The table lists the density of states near the Fermi level and Fermi velocity of 13 crystals that contain tin, calculated with PBE in FLEUR. Prior to these calculations, all structures were relaxed with PBEsol. The mean atomic mass is not a calculated result but follows directly from the chemical formula.

```
crystal	structure	DOS within 0.2 eV of the Fermi level (states/eV per atom)	mean Fermi velocity (×10⁵ m/s)	mean atomic mass (u)
SiSn	I-4m2	0.4	12.537	73
Ge3Sn	Fm-3m	0.5	12.175	84
CuAgSn	half-Heusler	0.4	11.739	97
CdAu2Sn	F-43m	0.4	11.529	156
Zn2HgSn	F-43m	0.4	11.321	113
MgCdAgSn	F-43m	0.5	10.609	91
MgAgHgSn	F-43m	0.5	10.304	113
MgAuSn	half-Heusler	0.3	10.096	113
MgCuSn	half-Heusler	0.3	9.965	69
AuSn2	I4/mmm	0.3	9.754	145
MgNi2Sn	Heusler	0.5	6.588	65
Ni2PdSn	Heusler	0.6	5.762	86
BaSn	Cmcm	0.4	3.358	128
```

The Fermi velocity ranges from 3.358 ×10⁵ m/s for BaSn to 12.537 ×10⁵ m/s for SiSn. In this table, the mean atomic mass does not follow the Fermi velocity in any clear way. Although the Fermi velocity is almost equal for CdAu2Sn and Zn2HgSn, at 11.529 ×10⁵ m/s and 11.321 ×10⁵ m/s, the mean atomic mass differs markedly: 156 u for CdAu2Sn against 113 u for Zn2HgSn.